The table covers 7 crystals that contain tin. Its columns give the minimum direct gap and effective electron mass, computed with optB88-vdW in CP2K 2026.2. The geometries come from an earlier relaxation with PBE. Mean atomic mass comes from the chemical formula alone. No calculation was needed for it.

| crystal | structure | minimum direct gap (eV) | electron mass (mₑ) | mean atomic mass (u) |
|---|---|---|---|---|
| Ba2ZrSnO6 | Fm-3m | 3.88 | 0.4 | 58.1 |
| Ge2SnTeSe2 | P3m1 | 0.49 | 0.3 | 91.6 |
| Zr3Sn3N8 | Imm2 | 0.94 | 0.2 | 53.0 |
| Ge5SnN8 | I-4 | 1.19 | 0.2 | 42.4 |
| Si4SnC5 | R3m | 2.32 | 0.3 | 29.1 |
| Ba2TiSnO6 | P4/mmm | 2.52 | 0.4 | 53.7 |
| Si4SnC5 | P3m1 | 2.74 | 0.4 | 29.1 |

On the whole, a crystal with a larger minimum direct gap also has a larger effective electron mass. This is a tendency, not a law. Ge5SnN8 is an exception. Its minimum direct gap is larger than that of Ge2SnTeSe2 (1.19 eV against 0.49 eV). Yet its effective electron mass is smaller: 0.2 mₑ against 0.3 mₑ.